Computed values of band gaps for crystals that contain iodine

For 9 crystals that contain iodine, the band gaps were obtained from LDA calculations carried out with ABINIT 10.8.3, and the results are collected in the following table. Before the calculations, the structures were relaxed with PBE. Mean atomic masses are fixed by the chemical formula and therefore require no calculation.

```
crystal,structure,mean atomic mass (u),band gap (eV)
Cs2PtI6,Fm-3m,136,0.51
Cs2HfI6,Fm-3m,134,2.08
Cs2TeI6,Fm-3m,128,1.28
CsInI2,P-3m1,125,2.17
In2Tl2IBr2Cl,P4mm,120,1.40
CsKI2,P-3m1,106,3.41
CsNaI2,P-3m1,102,3.20
CsLiI2,P-3m1,98,3.19
KLiHI,P4mm,43,3.60
```

As a rule, those crystals whose mean atomic mass is higher have a band gap that is smaller. Not every pair follows the trend. CsKI2, whose mean atomic mass is higher than that of CsLiI2 (106 u versus 98 u), has a band gap of 3.41 eV, which is larger than the 3.19 eV found for CsLiI2. A steady rise in the band gap is seen down the group in the series CsLiI2 3.19 eV, CsNaI2 3.20 eV, CsKI2 3.41 eV.